**Computed densities of crystals that contain oxygen**

For 7 crystals that contain oxygen, the table gives densities. The values come from PBE calculations run in the unnamed plane-wave code. Mean atomic masses come straight from the formulas, not from the calculations.

| crystal | structure | density (g/cm³) | mean atomic mass (u) |
|---|---|---|---|
| HfO2 | fluorite | 10.6 | 70 |
| La2HfO2 | P-6m2 | 6.4 | 98 |
| BeCd3O4 | P-43m | 6.2 | 51 |
| Zn4SO3 | P-43m | 5.1 | 43 |
| VO2 | rutile | 4.6 | 28 |
| Cr3BiO4 | P-43m | 4.3 | 54 |
| Al8O11 | P1 | 3.7 | 21 |

On the whole, density follows mean atomic mass: where the mean atomic mass is higher, the density tends to be higher. Cr3BiO4 and Zn4SO3 go against this: Cr3BiO4 has the higher mean atomic mass of the two (54 u against 43 u), yet its density is lower, 4.3 g/cm³ against 5.1 g/cm³. Cr3BiO4 has heavier atoms than Zn4SO3, yet it is less dense because they take up more room, with a volume per atom of 20.7 Å³ against 14.0 Å³. Density is mean atomic mass over volume per atom, so the extra volume outweighs the extra mass. Density ranges from 3.7 g/cm³ for Al8O11 up to 10.6 g/cm³ for HfO2.